The ionisation energy, electron affinity and minimum direct gap of films with (11-20) faces that contain nitrogen

The ionisation energy, electron affinity and minimum direct gap of 12 films with (11-20) faces that contain nitrogen are shown below. They were computed with VASP 6.6.1 at the HSE06 level. Before the calculations, all structures were relaxed with PBE.

```
crystal          crystal structure                    film  ionisation energy (eV)  electron affinity (eV)  minimum direct gap (eV)
ZnSnN2(11-20)                  R3m                   6.8 Å                    5.88                    5.01                    0.877
ZnGeN2(11-20)                  R3m                   9.7 Å                    6.07                    4.87                    1.219
Sr2NF(11-20)                     –   8 Å, F at the surface                    2.78                    1.61                    1.220
ScInN2(11-20)                 R-3m                   9.9 Å                    4.82                    3.52                    1.302
AlGaPN(11-20)                 P3m1                   8.9 Å                    5.63                    4.21                    1.422
Sr4BrN2F(11-20)                  –  8 Å, Br at the surface                    3.23                    1.73                    1.562
Y2ScAlN4(11-20)                R3m                   8.2 Å                    3.57                    2.00                    1.595
ScAlN2(11-20)                 R-3m                   7.6 Å                    4.35                    2.73                    1.614
ScGaN2(11-20)                 P3m1                   5.1 Å                    5.05                    2.52                    2.597
MgZrN2(11-20)                 R-3m                   6.4 Å                    4.60                    1.97                    2.632
TiHgN2(11-20)                 P3m1                   3.4 Å                    5.08                    2.40                    2.807
AlN(11-20)                P6_3/mmc                   9.9 Å                    5.42                    2.34                    3.084
```

The ionisation energy and the electron affinity tend to rise together. A higher ionisation energy usually goes with a larger electron affinity. AlN(11-20) and ScInN2(11-20) are an exception. AlN(11-20) has the higher ionisation energy (5.42 eV against 4.82 eV). Yet its electron affinity is smaller, at 2.34 eV against 3.52 eV. The ionisation energy ranges from 2.78 eV for Sr2NF(11-20) to 6.07 eV for ZnGeN2(11-20).